The change in volume per atom and gap between filled and empty levels in the following table were computed in VASP with HSE06, for 14 point defects in crystals that contain silver.

```json
[
  {"crystal": "InAgSe2", "crystal structure": "I-42d", "defect": "Hg-doped, cell of 40 atoms", "change in volume (%)": -0.24, "gap between filled and empty levels (eV)": 0.00},
  {"crystal": "VAg3Te4", "crystal structure": "P-43m", "defect": "Na-doped, cell of 32 atoms", "change in volume (%)": 3.62, "gap between filled and empty levels (eV)": 1.31},
  {"crystal": "ScZrAgSe4", "crystal structure": "Imma", "defect": "Te-doped, cell of 56 atoms", "change in volume (%)": 0.67, "gap between filled and empty levels (eV)": 0.99},
  {"crystal": "AgInTe2", "crystal structure": "P-4m2", "defect": "Si-doped, cell of 32 atoms", "change in volume (%)": -0.90, "gap between filled and empty levels (eV)": 0.00},
  {"crystal": "Mg2AlAgS4", "crystal structure": "I-42m", "defect": "Fe-doped, cell of 64 atoms", "change in volume (%)": -0.29, "gap between filled and empty levels (eV)": 3.35},
  {"crystal": "AlAgS2", "crystal structure": "P3m1", "defect": "25% Se", "change in volume (%)": 4.08, "gap between filled and empty levels (eV)": 2.21},
  {"crystal": "CuAgHgGeTe4", "crystal structure": "I-4", "defect": "Cd-doped, cell of 40 atoms", "change in volume (%)": 0.31, "gap between filled and empty levels (eV)": 0.46},
  {"crystal": "AlAgO2", "crystal structure": "P6_3/mmc", "defect": "6.25% S", "change in volume (%)": 4.21, "gap between filled and empty levels (eV)": 2.80},
  {"crystal": "Ag2HgSiTe2Se2", "crystal structure": "C2", "defect": "Li-doped, cell of 32 atoms", "change in volume (%)": -1.16, "gap between filled and empty levels (eV)": 0.00},
  {"crystal": "CdCuAgSiTe4", "crystal structure": "I-4", "defect": "Au-doped, cell of 40 atoms", "change in volume (%)": -1.50, "gap between filled and empty levels (eV)": 0.00},
  {"crystal": "Ga2CuAgTe2Se2", "crystal structure": "C2", "defect": "25% Zn", "change in volume (%)": -0.48, "gap between filled and empty levels (eV)": 0.00},
  {"crystal": "AgGaS2", "crystal structure": "I-42d", "defect": "25% In", "change in volume (%)": 3.47, "gap between filled and empty levels (eV)": 2.07},
  {"crystal": "Mg2AlAgTe4", "crystal structure": "I-42m", "defect": "Sb-doped, cell of 40 atoms", "change in volume (%)": 0.12, "gap between filled and empty levels (eV)": 0.96},
  {"crystal": "InAgO2", "crystal structure": "R-3m", "defect": "Hg-doped, cell of 28 atoms", "change in volume (%)": 1.20, "gap between filled and empty levels (eV)": 0.00}
]
```

There is a general tendency for the gap between filled and empty levels and the change in volume per atom to rise together, though not in every case. Fe-doped Mg2AlAgS4 and Hg-doped InAgO2 go against this. The gap between filled and empty levels of Fe-doped Mg2AlAgS4 is larger (3.35 eV against 0.00 eV), but its change in volume per atom is smaller than that of Hg-doped InAgO2 (-0.29 % against 1.20 %). If you separate the 3 crystals that contain sulfur from the others, the mean gap between filled and empty levels comes to 2.54 eV for them and 0.59 eV for the rest.